**Sheets that contain sulfur, with calculated ionisation energy, electron affinity and band gap**

Calculations with PBE+rVV10L in VASP 6.6.1 gave the ionisation energy, electron affinity and band gap shown here. The table contains 12 sheets that contain sulfur. Before these calculations, all structures were relaxed with PBE+D3(BJ).

| crystal | form | ionisation energy (eV) | electron affinity (eV) | band gap (eV) |
|---|---|---|---|---|
| Ti2SeS3 | single layer | 6.256 | 5.87 | 0.383 |
| ZrHfS4 | 2 layers | 6.357 | 5.33 | 1.022 |
| ZrS2 | single layer | 6.394 | 5.32 | 1.077 |
| ZrHf2S6 | 2 layers | 6.355 | 5.30 | 1.057 |
| Sn3Se4S2 | 2 layers | 6.018 | 5.28 | 0.742 |
| Hf2Se3S | 3 layers | 5.568 | 5.15 | 0.421 |
| BiSbS3 | single layer | 6.165 | 4.89 | 1.274 |
| WS3 | 3 layers | 5.834 | 4.78 | 1.055 |
| PtSeS | 2 layers | 5.157 | 4.69 | 0.463 |
| GaS | 4 layers | 5.772 | 4.03 | 1.743 |
| WMoS4 | single layer | 5.818 | 4.02 | 1.797 |
| Al2SeS | single layer | 6.035 | 3.99 | 2.049 |

Crystals with a larger electron affinity mostly have a higher ionisation energy as well. This is a tendency, and exceptions occur. Against the trend, the ionisation energy of Hf2Se3S is lower than that of Al2SeS, at 5.568 eV against 6.035 eV. This holds although the electron affinity of Hf2Se3S is larger, at 5.15 eV against 3.99 eV. The mean ionisation energy is 6.369 eV for the 3 crystals that contain zirconium. It is 5.847 eV for the remaining crystals.